# Calculated density and band gap of crystals of space group P-42_1m

For each of 8 crystals of space group P-42_1m, the table gives the density and band gap, computed with rev-vdW-DF2 using the VASP 6.6.1 code.

| crystal | density (g/cm³) | band gap (eV) |
|---|---|---|
| WS3 | 3.8 | 0.661 |
| CdMoSO6 | 4.7 | 2.558 |
| CdMoSeO6 | 5.2 | 2.918 |
| CdMoTeO6 | 5.6 | 2.987 |
| HgWSO6 | 6.8 | 1.683 |
| CdWMoO6 | 7.2 | 0.000 |
| HgWSeO6 | 7.5 | 2.169 |
| HgWTeO6 | 7.8 | 2.364 |

In this table, the density does not rise or fall in any consistent way with the band gap. Moving one element down its group, the density rises at every step: CdMoSO6 4.7 g/cm³, CdMoSeO6 5.2 g/cm³, CdMoTeO6 5.6 g/cm³.